This table covers 7 point defects in crystals that contain nitrogen. Their defect formation energy and maximum shift of a host atom were calculated in MACE at the MACE-MPA-0 level.

| crystal | crystal structure | defect | defect formation energy (eV) | max. shift of a host atom (Å) |
|---|---|---|---|---|
| ScAlIn2N4 | C2/m | N interstitial, cell of 33 atoms | 1.9 | 0.7 |
| Y3Al2InN6 | P31m | Al vacancy, cell of 35 atoms | 6.2 | 0.6 |
| YSc4Al2N7 | Cm | Y-on-Sc antisite (site 2 of 4), cell of 42 atoms | 0.9 | 0.6 |
| Al4GaN5 | C2/m | N interstitial, cell of 31 atoms | 4.1 | 0.6 |
| LiMgN | Pnma | Mg-on-Li antisite, cell of 24 atoms | 0.1 | 0.1 |
| YN | rock salt | H interstitial, cell of 33 atoms | 0.3 | 0.1 |
| Sc5InN6 | Cmmm | H interstitial, cell of 25 atoms | 0.7 | 0.1 |

On the whole, entries whose defect formation energy is higher also show a larger maximum shift of a host atom. The Al vacancy in Y3Al2InN6 runs against this trend: its defect formation energy is higher than that of the N interstitial in ScAlIn2N4 (6.2 eV against 1.9 eV), yet its maximum shift of a host atom, at 0.6 Å, is smaller than the 0.7 Å of the N interstitial in ScAlIn2N4. Averaged over the 4 entries that contain aluminium, the defect formation energy is 3.3 eV. For the rest it is 0.4 eV.

All defects are taken as neutral. Their energies refer to atoms exchanged with the pure elements.